Calculations with CHGNet 0.3.0 in the chgnet package gave the mean nearest-neighbour distance and density of 16 crystals that contain platinum. The table shows the results. The column for mean atomic mass does not come from the calculations. It is taken from the formula.

| crystal | structure | mean nearest-neighbour distance (Å) | mean atomic mass (u) | density (g/cm³) |
|---|---|---|---|---|
| PtIr | WC type | 2.76 | 194 | 21.303 |
| BaPt5 | P6/mmm | 2.81 | 185 | 15.234 |
| PtRu3 | Cu3Au type | 2.73 | 125 | 14.335 |
| PtBi | NiAs type | 2.88 | 202 | 14.227 |
| AlPt | CsCl type | 2.68 | 111 | 12.495 |
| InHgPt | P3m1 | 2.76 | 170 | 12.422 |
| Cu3Pt | Cu3Au type | 2.64 | 96 | 12.343 |
| DyPt2Si2 | P4/nmm | 2.56 | 122 | 11.617 |
| Co2Cu4PdPt | P4mm | 2.54 | 84 | 11.054 |
| LaPt2Si2 | P4/nmm | 2.64 | 117 | 10.493 |
| PdPtSiGe | P2_1/m | 2.47 | 101 | 10.296 |
| PtGe2 | Pnnm | 2.51 | 113 | 10.256 |
| YPt2Si2 | P4/nmm | 2.57 | 107 | 10.227 |
| NiPtSiGe | Pmn2_1 | 2.43 | 89 | 10.085 |
| PtSi2SnC2 | Imm2 | 2.02 | 66 | 7.474 |
| Rb2PtCl6 | Fm-3m | 2.63 | 64 | 3.660 |

In this table, the mean nearest-neighbour distance of PtBi is the largest, at 2.88 Å. That of PtSi2SnC2 is the smallest, at 2.02 Å. The density and the mean nearest-neighbour distance tend to rise together. A higher density usually goes with a larger mean nearest-neighbour distance. An exception is PdPtSiGe. Its density of 10.296 g/cm³ is higher than the 3.660 g/cm³ of Rb2PtCl6. Its mean nearest-neighbour distance of 2.47 Å is smaller than the 2.63 Å of Rb2PtCl6.